Calculated minimum direct gaps for crystals of space group C2/c

The following table gives the minimum direct gaps of 6 crystals of space group C2/c. The values are results of rev-vdW-DF2 calculations carried out in VASP. Before these calculations, all structures were relaxed with PBE. The mean atomic mass is not a calculated result. It follows directly from the chemical formula.

```
crystal,minimum direct gap (eV),mean atomic mass (u)
CsGaS2,2.83,66.7
YTaO4,4.23,55.6
K2GeO3,2.50,33.1
MgGeO3,2.52,29.0
K2SiO3,2.65,25.7
K2CO3,3.62,23.0
```

Ordering the crystals by mean atomic mass does not bring the minimum direct gap into any recognisable order.